Calculated formation energy and mean nearest-neighbour distance of crystals of space group Pm that contain nitrogen

Below are 13 crystals of space group Pm that contain nitrogen with their formation energy and mean nearest-neighbour distance. All values were calculated with PET-OMat-S using UPET.

| crystal | formation energy (eV/atom) | mean nearest-neighbour distance (Å) |
|---|---|---|
| In4SbAs2N | −0.004 | 2.46 |
| Si3C3N8 | −0.026 | 1.56 |
| Ga4SbAs2N | −0.125 | 2.27 |
| Si2GeSn3N8 | −0.174 | 1.85 |
| ZrSn2N4 | −0.311 | 2.06 |
| AlGa4In3N8 | −0.376 | 1.98 |
| Al4SbAs2N | −0.389 | 2.23 |
| CrMo3CN3 | −0.410 | 2.12 |
| Ge2SiN4 | −0.442 | 1.80 |
| YMgGaSnN4 | −0.639 | 2.07 |
| Zr3Si2GeN8 | −1.003 | 1.86 |
| HfSi2N4 | −1.137 | 1.79 |
| ZrHf3Nb2C3N3 | −1.278 | 2.24 |

There is no clear connection between the formation energy and the mean nearest-neighbour distance for these crystals. The series Al4SbAs2N 2.23 Å, Ga4SbAs2N 2.27 Å, In4SbAs2N 2.46 Å swaps one element for the next one down its group, and each time the mean nearest-neighbour distance goes up. Among these, In4SbAs2N has the largest mean nearest-neighbour distance (2.46 Å) and Si3C3N8 has the smallest mean nearest-neighbour distance (1.56 Å).